## Mean nearest-neighbour distance and energy above the bulk across a set of sheets that contain sulfur

The table covers 8 sheets that contain sulfur. For each one it lists the mean nearest-neighbour distance and energy above the bulk, as calculated in SevenNet with SevenNet-l3i5+D3(BJ).

| crystal | form | mean nearest-neighbour distance (Å) | energy above the bulk (J/m²) |
|---|---|---|---|
| Hf2PS2Cl | single layer | 2.527 | 0.355 |
| WMo3S8 | single layer | 2.405 | 0.535 |
| WMo2S6 | 2 layers | 2.401 | 0.565 |
| HfS2 | 2 layers | 2.539 | 0.400 |
| MoS2 | 5 layers | 2.404 | 0.557 |
| AgSO3F | 2 layers | 1.615 | 0.349 |
| GaInS2 | 4 layers | 2.436 | 0.273 |
| GaS | 4 layers | 2.342 | 0.299 |

Knowing the energy above the bulk of a crystal here tells you little about its mean nearest-neighbour distance. If we split the table, the 3 crystals that contain molybdenum average 0.552 J/m² in energy above the bulk, and the rest average 0.335 J/m². Take Hf2PS2Cl and AgSO3F. Their energies above the bulk are close, 0.355 J/m² and 0.349 J/m², while their mean nearest-neighbour distances are clearly apart, 2.527 Å and 1.615 Å. Of all the crystals listed, WMo2S6 has the highest energy above the bulk (0.565 J/m²) and GaInS2 the lowest (0.273 J/m²).